For 9 crystals of space group P4/mmm, we calculated the Fermi velocity and density of states near the Fermi level with SCAN, using VASP 6.6.1. The results are given below. The geometries entering these calculations had been relaxed with PBEsol. The mean atomic mass is not a calculated result but follows directly from the chemical formula.

```
crystal,mean Fermi velocity (×10⁵ m/s),mean atomic mass (u),DOS within 0.2 eV of the Fermi level (states/eV per atom)
Fe2PtRu,2.6,102.0,1.23
TiAlCo2,2.8,48.2,0.71
TiZnPd2,3.4,81.5,0.72
CaFeO2,4.0,32.0,0.31
Al2CoNi,4.1,42.9,0.50
Mn2ZnAl,4.2,50.6,0.54
CoRuSi2,4.2,54.0,0.40
HgPbTeS,7.2,141.9,0.34
Al3Cu,10.2,36.1,0.32
```

The density of states near the Fermi level is highest for Fe2PtRu (1.23 states/eV per atom) and lowest for CaFeO2 (0.31 states/eV per atom). A higher density of states near the Fermi level is, in most cases, accompanied by a lower Fermi velocity. Compared with CaFeO2, Mn2ZnAl has a higher density of states near the Fermi level (0.54 states/eV per atom against 0.31 states/eV per atom) but a higher Fermi velocity (4.2 ×10⁵ m/s against 4.0 ×10⁵ m/s), contrary to the trend.